**Crystals of space group R3m: elastic constants C12**

We calculate the elastic constants C12 of 10 crystals of space group R3m with PBE, using VASP, and collect the results in the table below. Only the mean atomic mass derives from the formula itself, not from the calculations.

```
crystal      C12 (GPa)  mean atomic mass (u)
Ti2Si3C5           103                  24.0
Al4SbAsP2           40                  45.8
Al4InAs2P3          44                  46.6
Al2CuAg             73                  56.3
In4AsP2N            44                  76.3
Ga2In3As3P2         38                  77.1
Mg2ZnHgTe4          26                 103.1
Zn2BeHg2Te5         27                 117.9
ZnPb3Se3S           20                 119.5
HgPbTeSe            29                 153.6
```

A higher elastic constant C12 largely goes together with a lower mean atomic mass, though not for every pair of crystals. Al2CuAg departs from this trend: its elastic constant C12 is higher than that of Al4SbAsP2 (73 GPa against 40 GPa), yet its mean atomic mass is higher (56.3 u against 45.8 u). Of all crystals listed, Ti2Si3C5 shows the highest elastic constant C12, at 103 GPa, while ZnPb3Se3S shows the lowest, at 20 GPa.